### Screening results: mean nearest-neighbour distance, formation energy and density of states near the Fermi level for crystals that contain tellurium

Using Quantum ESPRESSO 7.5 with PBE, we computed the mean nearest-neighbour distance, formation energy and density of states near the Fermi level for a set of 19 crystals that contain tellurium, listed in the table that follows.

```
crystal	structure	mean nearest-neighbour distance (Å)	formation energy (eV/atom)	DOS within 0.2 eV of the Fermi level (states/eV per atom)
In2PTe	R-3m	2.88	-0.1650	0.2
MnCdTe2	P-3m1	2.96	-0.1612	0.3
HgPb2TeS2	I4mm	2.82	-0.2196	0.3
NbPtTe2Se2	P2/m	2.63	-0.3470	0.6
CdTe	rock salt	3.06	-0.2853	0.4
TeSe	P4/mmm	3.01	0.1006	0.6
LiGaTeO	P3m1	2.38	-0.7797	0.4
HgPbTe2	R-3m	3.15	-0.1764	0.4
AlCuTe2	R-3m	2.82	-0.1342	0.5
MnCoTe2S2	Pm	2.38	-0.2276	0.7
CdSnTeS	P4/mmm	2.90	-0.2798	0.2
Na6SiTe	P-6m2	2.96	-0.2618	0.2
CoTe	NiAs type	2.63	0.0269	0.9
GeTe	WC type	3.04	0.0885	0.4
Cd2BiPTe6	P31m	2.84	-0.0432	0.5
Hg4PTe2Br	Pmm2	2.66	-0.1451	0.0
Y2SbTe2S	P-3m1	2.97	-1.0403	0.5
Li2Be2TeC	P4mm	2.14	-0.0853	0.2
LuTe	rock salt	3.01	-1.0922	0.6
```

In this table, the formation energy and the mean nearest-neighbour distance show no clear relation to each other.